# Computed ionisation energy, electron affinity and band gap of selected films that contain selenium

Calculated values of ionisation energy, electron affinity and band gap for 8 films that contain selenium follow. Method: PBEsol+D3(BJ). Program: GPAW 26.7.0. All structures had been relaxed with PBE prior to the calculations.

| crystal | crystal structure | film | ionisation energy (eV) | electron affinity (eV) | band gap (eV) |
|---|---|---|---|---|---|
| BaSeS(010) | Cc | 9.8 Å | 4.39 | 3.2 | 1.226 |
| BiSeCl(010) | Pnma | 4.2 Å | 5.49 | 3.2 | 2.270 |
| ZnBeSe2(110) | I-42d | 5.8 Å | 5.99 | 3.7 | 2.270 |
| Zn2SeS(11-20) | P3m1 | 9.9 Å | 5.96 | 3.9 | 2.050 |
| BiSbSe3(100) | Pnma | 17.4 Å | 5.19 | 4.3 | 0.887 |
| GaAgSe2(110) | I-42d | 8.6 Å | 5.71 | 4.4 | 1.270 |
| Te5Se(100) | P2 | 11.6 Å | 4.91 | 4.6 | 0.307 |
| SnSe2(001) | Fd-3m | 5.5 Å | 5.26 | 4.7 | 0.538 |

In most cases, the ionisation energy is higher where the band gap is larger. BaSeS(010) has a larger band gap than SnSe2(001) (1.226 eV against 0.538 eV). Its ionisation energy is nevertheless lower: 4.39 eV against 5.26 eV.